**Computed change in volume per atom, distance to the site's neighbours and substitution energy in lutetium-doped crystals that contain oxygen**

This table summarizes calculated values of change in volume per atom, distance to the site's neighbours and substitution energy for 10 lutetium-doped crystals that contain oxygen. Each value comes from PBEsol, as implemented in the unnamed plane-wave code.

| crystal | crystal structure | defect | change in volume (%) | mean distance to neighbours (Å) | substitution energy (eV) |
|---|---|---|---|---|---|
| Ba3MoO6 | C2/m | Lu-doped, cell of 40 atoms | −2.910 | 2.23 | −2.24 |
| Sr3V2O8 | R-3m | Lu-doped, cell of 26 atoms | −2.570 | 2.62 | 1.10 |
| La2O3 | Ia-3 | Lu-doped, cell of 40 atoms | −1.572 | 2.27 | −0.03 |
| Ce2YO3 | P-3m1 | Lu-doped, cell of 24 atoms | −0.560 | 2.28 | 0.24 |
| Y2O3 | C2/m | Lu-doped, cell of 30 atoms | −0.515 | 2.33 | 0.17 |
| SrSc2O4 | Cmcm | Lu-doped, cell of 42 atoms | 1.039 | 2.21 | 0.24 |
| ZrSO | P4/nmm | Lu-doped, cell of 24 atoms | 1.152 | 2.24 | 0.64 |
| ScSbO4 | I-4 | Lu-doped, cell of 48 atoms | 1.251 | 2.05 | 0.08 |
| PbTiO3 | P4mm | Lu-doped, cell of 40 atoms | 4.156 | 2.13 | 1.50 |
| VO2 | P4_2/mnm | Lu-doped, cell of 24 atoms | 4.632 | 2.14 | −1.83 |

The distance to the site's neighbours and the change in volume per atom broadly move in opposite directions: where the distance to the site's neighbours is larger, the change in volume per atom is usually smaller. Among the departures from this tendency is Lu-doped Y2O3. Its distance to the site's neighbours of 2.33 Å exceeds the 2.23 Å of Lu-doped Ba3MoO6, whereas its change in volume per atom (−0.515 %) is larger than the −2.910 % found for Lu-doped Ba3MoO6. At one end of the range stands Lu-doped VO2, with a change in volume per atom of 4.632 %, and at the other Lu-doped Ba3MoO6, with −2.910 %. Although the distance to the site's neighbours of Lu-doped Ba3MoO6 (2.23 Å) is close to that of Lu-doped ZrSO (2.24 Å), the change in volume per atom is quite different: −2.910 % for Lu-doped Ba3MoO6 against 1.152 % for Lu-doped ZrSO.

Throughout, the defects are neutral, and the energies assume that atoms are exchanged with the pure elements.